**Computed values of surface energy and density of states near the Fermi level in films that contain tantalum**

This table covers 7 films that contain tantalum. For each crystal it gives surface energy and density of states near the Fermi level. The values come from r2SCAN+rVV10 calculations run in the unnamed plane-wave code.

| crystal | crystal structure | film | surface energy (J/m²) | DOS within 0.2 eV of the Fermi level (states/eV per atom) |
|---|---|---|---|---|
| TaWC(11-20) | P3m1 | 9.2 Å | 4.016 | 0.59 |
| TaWMo(100) | I4mm | 7.9 Å | 4.232 | 1.01 |
| Ta2BP(11-20) | R-3m | 6.7 Å | 2.849 | 0.46 |
| Ta3WMo2(110) | P4/mmm | 4.5 Å | 3.297 | 1.13 |
| Hf2TaSi2(100) | P4/mbm | 10.2 Å | 3.054 | 0.66 |
| Ta2Ni3(110) | P4/nmm | 8.9 Å | 2.719 | 0.57 |
| Zr2TaSiC4(11-20) | P3m1 | 8.5 Å | 1.769 | 0.26 |

Of all crystals in the table, TaWMo(100) has the highest surface energy, with 4.232 J/m². Zr2TaSiC4(11-20) has the lowest, with 1.769 J/m². Sorting by density of states near the Fermi level gives a rough picture of the surface energy. Crystals with a higher density of states near the Fermi level mostly also have a higher surface energy. Ta3WMo2(110) and TaWC(11-20) are an example of an exception. Although the density of states near the Fermi level of Ta3WMo2(110) is higher, at 1.13 states/eV per atom against 0.59 states/eV per atom, its surface energy is lower, at 3.297 J/m² against 4.016 J/m². The 3 crystals that contain tungsten have a mean surface energy of 3.848 J/m². The other crystals have a mean surface energy of 2.598 J/m².